**Crystals of space group P4/nmm compared by transverse speed of sound, density of states near the Fermi level, Poisson's ratio and elastic constant C11**

Below you'll find transverse speed of sound, density of states near the Fermi level, Poisson's ratio and elastic constant C11 for 12 crystals of space group P4/nmm. These are calculated values (PBEsol, run in VASP 6.6.1).

| crystal | transverse speed of sound (km/s) | DOS within 0.2 eV of the Fermi level (states/eV per atom) | Poisson's ratio | C11 (GPa) |
|---|---|---|---|---|
| LaRuC | 2.2 | 0.94 | 0.2682 | 172.38 |
| LaAgSb2 | 2.1 | 0.26 | 0.2838 | 120.81 |
| HfTaC2 | 4.0 | 0.26 | 0.2038 | 571.59 |
| LaAgPb2 | 1.6 | 0.54 | 0.3086 | 95.76 |
| ZrSiO | 4.6 | 0.19 | 0.2332 | 337.43 |
| ScHfAl | 1.9 | 0.89 | 0.3673 | 101.13 |
| TaNbN | 3.1 | 0.54 | 0.3098 | 465.56 |
| CdCoAs | 2.1 | 0.55 | 0.3472 | 161.20 |
| HfAg | 2.2 | 0.52 | 0.3080 | 179.01 |
| WSiGe | 3.9 | 0.16 | 0.1800 | 393.32 |
| Cu2Sb | 2.2 | 0.29 | 0.3265 | 162.60 |
| ZrAl2Cu | 3.5 | 0.42 | 0.2568 | 192.45 |

Broadly, the crystals with a higher Poisson's ratio are the ones with a higher density of states near the Fermi level, though there are exceptions. Cu2Sb and LaRuC go against it. The Poisson's ratio of Cu2Sb is higher than that of LaRuC (0.3265 and 0.2682), but the density of states near the Fermi level of Cu2Sb is lower: 0.29 states/eV per atom compared with 0.94 states/eV per atom. At the top end for density of states near the Fermi level is LaRuC with 0.94 states/eV per atom. At the bottom is WSiGe with 0.16 states/eV per atom.